## Table of maximum atomic spin moment, substitution energy and change in volume per atom, point defects in crystals that contain gallium

For 6 point defects in crystals that contain gallium, maximum atomic spin moment, substitution energy and change in volume per atom were computed. The method was PBEsol, and the program was the unnamed code. The table shows the results.

```
crystal,crystal structure,defect,max. spin moment of an atom (μB),substitution energy (eV),change in volume (%)
GaFe3,Cu3Au type,"Al-doped, −0.75% biaxial strain in the (001) plane, cell of 32 atoms",2.312,-0.2,0.0
Ga2TeSe2,I4_1md,"Bi-doped, cell of 30 atoms",0.325,1.2,-0.2
GaP,zinc blende,"W-doped, cell of 32 atoms",0.450,3.1,0.3
Sc2GaInO6,R3,"Zn-doped, cell of 40 atoms",0.109,3.1,0.6
Ga4CdO7,C2/c,"Hg-doped, cell of 24 atoms",0.325,5.8,2.0
Al3GaO6,Cm,"Pb-doped, cell of 30 atoms",0.139,6.9,6.1
```

The change in volume per atom is largest for Pb-doped Al3GaO6 (6.1 %) and smallest for Bi-doped Ga2TeSe2 (-0.2 %). Sorted by substitution energy, the crystals show a mostly rising change in volume per atom. A crystal with a higher substitution energy usually has a larger change in volume per atom.

Bi-doped Ga2TeSe2 and Al-doped GaFe3 break the trend. The substitution energy is higher for Bi-doped Ga2TeSe2 (1.2 eV) than for Al-doped GaFe3 (-0.2 eV). The change in volume per atom is smaller for Bi-doped Ga2TeSe2 (-0.2 %) than for Al-doped GaFe3 (0.0 %). Split the table by whether the crystals contain oxygen. The 3 that do have a mean change in volume per atom of 2.9 %. The others have a mean of 0.0 %. All defects are neutral. Energies refer to exchange of atoms with the pure elements.